# Crystals of space group R-3m: density of states near the Fermi level and Fermi velocity

Calculations with LDA (VWN) in FLEUR supply the density of states near the Fermi level and Fermi velocity of 11 crystals of space group R-3m, which the following table sets side by side. The atomic positions and cell shapes are relaxed beforehand with PBEsol. The mean atomic mass does not come from the calculations. It follows directly from the chemical formula.

```
crystal  DOS within 0.2 eV of the Fermi level (states/eV per atom)  mean Fermi velocity (×10⁵ m/s)  mean atomic mass (u)
SnPb                                                           0.5                          13.261                 163.0
W3Mo                                                           0.5                           7.873                 161.9
LiMoO2                                                         0.2                           6.640                  33.7
CdSnTe2                                                        0.3                           6.388                 121.6
AgBiTe2                                                        0.2                           5.897                 143.0
CuW                                                            0.6                           5.694                 123.7
Cd2TeSe                                                        0.3                           4.826                 107.8
La2C                                                           0.7                           3.991                  96.6
Co3Pd                                                          1.1                           2.970                  70.8
Y2C                                                            0.9                           2.301                  63.3
Sc2C                                                           0.9                           1.845                  34.0
```

SnPb has the highest Fermi velocity in the table, 13.261 ×10⁵ m/s, while Sc2C has the lowest, 1.845 ×10⁵ m/s. Crystals with a higher density of states near the Fermi level mostly have a lower Fermi velocity. With a density of states near the Fermi level of 0.5 states/eV per atom, SnPb outranks AgBiTe2 at 0.2 states/eV per atom. Its Fermi velocity, however, comes out higher: 13.261 ×10⁵ m/s for SnPb against 5.897 ×10⁵ m/s for AgBiTe2. The mean Fermi velocity reaches 2.712 ×10⁵ m/s in the 3 crystals that contain carbon and 6.694 ×10⁵ m/s in the remaining crystals.